## Crystals of space group Pmmm compared by maximum atomic spin moments

The table lists the maximum atomic spin moments of 9 crystals of space group Pmmm, calculated with r2SCAN in Quantum ESPRESSO 7.5. Crystal structures come from a prior relaxation with PBE. Mean atomic masses are taken from the formula and were not calculated.

| crystal | mean atomic mass (u) | max. spin moment of an atom (μB) |
|---|---|---|
| MnCoNi2 | 57.8 | 3.74 |
| CoNiPdRu | 81.3 | 2.25 |
| Fe2CoNi2Pd2Pt | 87.0 | 3.54 |
| BaSrMnCoO5 | 46.5 | 3.17 |
| FeCoNiPt | 92.1 | 3.36 |
| FeNiPdPt | 104.0 | 3.61 |
| MnFeNi2 | 57.0 | 3.76 |
| MnFeNiPt | 91.1 | 3.93 |
| MnFeNiPd | 69.0 | 3.96 |

No clear trend links mean atomic mass and maximum atomic spin moment across these crystals. The maximum atomic spin moment ranges from 2.25 μB for CoNiPdRu to 3.96 μB for MnFeNiPd.